### Computed distance to the site's neighbours and change in volume per atom for beryllium-doped crystals

Listed here are 13 beryllium-doped crystals with their distance to the site's neighbours and change in volume per atom, calculated with MACE-MPA-0 in MACE 0.3.16.

| crystal | crystal structure | defect | mean distance to neighbours (Å) | change in volume (%) |
|---|---|---|---|---|
| Ti2GaAs3 | P-6m2 | Be-doped, cell of 24 atoms | 2.572 | -4.060 |
| ZnTe | wurtzite | Be-doped, cell of 36 atoms | 2.522 | -1.394 |
| Al2GaAs3 | C2/m | Be-doped, cell of 30 atoms | 2.513 | -1.483 |
| AlInBiAs | P3m1 | Be-doped, cell of 36 atoms | 2.509 | -1.544 |
| AlGa3Sb2As2 | P-4m2 | Be-doped, cell of 32 atoms | 2.472 | -1.611 |
| NiSi2 | fluorite | Be-doped, cell of 24 atoms | 2.332 | -0.239 |
| AlAs | zinc blende | Be-doped, cell of 54 atoms | 2.328 | -0.359 |
| GaAs | wurtzite | Be-doped, cell of 36 atoms | 2.317 | -1.070 |
| Al3Ga3AsP5 | P1 | Be-doped, cell of 36 atoms | 2.235 | -1.327 |
| ScBS3 | I-4m2 | Be-doped, cell of 25 atoms | 2.200 | 1.306 |
| MgO | rock salt | Be-doped, cell of 54 atoms | 2.120 | -0.237 |
| BP | zinc blende | Be-doped, cell of 54 atoms | 2.043 | 0.933 |
| C | diamond | Be-doped, cell of 54 atoms | 1.650 | 0.760 |

Of all entries, Be-doped ScBS3 has the largest change in volume per atom (1.306 %). Be-doped Ti2GaAs3 has the smallest (-4.060 %). Where the distance to the site's neighbours is larger, the change in volume per atom is usually smaller.

An exception is Be-doped ZnTe. Its distance to the site's neighbours is larger than that of Be-doped AlGa3Sb2As2 (2.522 Å against 2.472 Å), but its change in volume per atom is larger: -1.394 % against -1.611 %. Averaged over the 7 crystals that contain arsenic, the change in volume per atom is -1.636 %. The other crystals average 0.188 %. Be-doped Al3Ga3AsP5 and Be-doped ScBS3 are close in distance to the site's neighbours (2.235 Å, 2.200 Å) but not in change in volume per atom (-1.327 %, 1.306 %).